# Crystals that contain cadmium compared by band gaps

For 12 crystals that contain cadmium, the band gaps were computed with B3LYP, using PySCF. The results are given in the table. Before these calculations, the structures were relaxed with a different method, PBE. No calculation was needed for the mean atomic mass, since it follows from the formula.

```
crystal	band gap (eV)	mean atomic mass (u)
CdTe (P3_121)	0.988	120
CdSe (wurtzite)	1.637	96
Cd3HgTe4 (Pm)	1.221	131
Cd2AsCl (P3m1)	0.000	84
In2CdSe4 (I-42m)	1.815	94
Cd2SeS (P6_3mc)	1.783	84
CdSe (zinc blende)	1.556	96
Cd4SeS3 (P3m1)	1.882	78
CdPbTeS (Pmmn)	0.945	120
Cd3SeS2 (P3m1)	1.808	80
Cd3HgSe4 (Pm)	1.175	107
CdS (wurtzite)	2.345	72
```

Looking at the band gap column, the largest value is 2.345 eV for CdS and the smallest is 0.000 eV for Cd2AsCl. The mean atomic mass and the band gap tend to move in opposite directions here: a higher mean atomic mass usually comes with a smaller band gap. Cd3HgTe4 and Cd2AsCl go against this trend. Cd3HgTe4 has the higher mean atomic mass of the two (131 u against 84 u), yet its band gap (1.221 eV) is larger than that of Cd2AsCl (0.000 eV). Averaged over the 7 crystals that contain selenium, the band gap is 1.665 eV. For the remaining crystals the mean is 1.100 eV.